### Table of mean nearest-neighbour distance and effective hole mass for crystals that contain lutetium

The table lists the mean nearest-neighbour distance and effective hole mass of 8 crystals that contain lutetium, calculated with r2SCAN in VASP.

| crystal | mean nearest-neighbour distance (Å) | hole mass (mₑ) |
|---|---|---|
| KLuZr2O6 (Pmm2) | 2.097 | 2.62 |
| LaLuYAlO6 (R3) | 2.055 | 2.59 |
| LuTaO4 (P2/c) | 1.972 | 2.00 |
| Lu2Si2O7 (Fd-3m) | 1.882 | 1.34 |
| LuYO3 (Pnma) | 2.197 | 1.01 |
| LuYSc2O6 (R32) | 2.099 | 0.79 |
| LuAgSe2 (P2_12_12_1) | 2.734 | 0.58 |
| Lu2S3 (Pnma) | 2.715 | 0.53 |

LuAgSe2 has the largest mean nearest-neighbour distance in the table, 2.734 Å, and Lu2Si2O7 the smallest, 1.882 Å. In most cases, a crystal with a larger effective hole mass has a smaller mean nearest-neighbour distance. Against this tendency, KLuZr2O6 has a larger effective hole mass than Lu2Si2O7 (2.62 mₑ against 1.34 mₑ) and still a larger mean nearest-neighbour distance (2.097 Å against 1.882 Å).

Not all of these crystals are necessarily possible to make, and some exist only on paper. Calculations like these cannot settle that question.